### Fermi velocity and density of states near the Fermi level of crystals of three elements

For 10 crystals of three elements we calculated the Fermi velocity and density of states near the Fermi level with WC, using SIESTA 5.4.2. The results are collected in the table below. The structures were not relaxed in this step but had already been optimised with PBEsol. The mean atomic mass given in the table is derived from the composition alone and is not a result of the calculations.

```
crystal            mean atomic mass (u)  mean Fermi velocity (×10⁵ m/s)  DOS within 0.2 eV of the Fermi level (states/eV per atom)
ZrMoN2 (P-3m1)                     53.8                             3.6                                                      0.312
Mn2FePt (F-43m)                    90.2                             1.8                                                      1.079
FeNi2Pt (Cmmm)                     92.1                             2.8                                                      1.029
AlCoCu (I4mm)                      49.8                             3.6                                                      0.519
NbSn2B (R3m)                       85.3                             4.9                                                      0.482
Si2GeC (R3m)                       35.2                             8.3                                                      0.235
V2GePb (Pmmm)                      95.4                             3.4                                                      0.898
TaCo2Rh (P4/mmm)                  100.4                             3.1                                                      0.854
Fe2CoNi (P4/mmm)                   57.3                             2.4                                                      1.156
MnAg2Sn (Heusler)                  97.3                             7.5                                                      0.310
```

Of the crystals considered, Si2GeC has the highest Fermi velocity, at 8.3 ×10⁵ m/s, whereas Mn2FePt, at 1.8 ×10⁵ m/s, has the lowest. In general, the density of states near the Fermi level tends to be lower where the Fermi velocity is higher.

NbSn2B and ZrMoN2 depart from this pattern: with 4.9 ×10⁵ m/s against 3.6 ×10⁵ m/s, NbSn2B has the higher Fermi velocity, yet its density of states near the Fermi level of 0.482 states/eV per atom is higher than the 0.312 states/eV per atom found for ZrMoN2. Separating the table into the 3 crystals that contain iron and the others gives mean Fermi velocities of 2.3 ×10⁵ m/s and 4.9 ×10⁵ m/s respectively.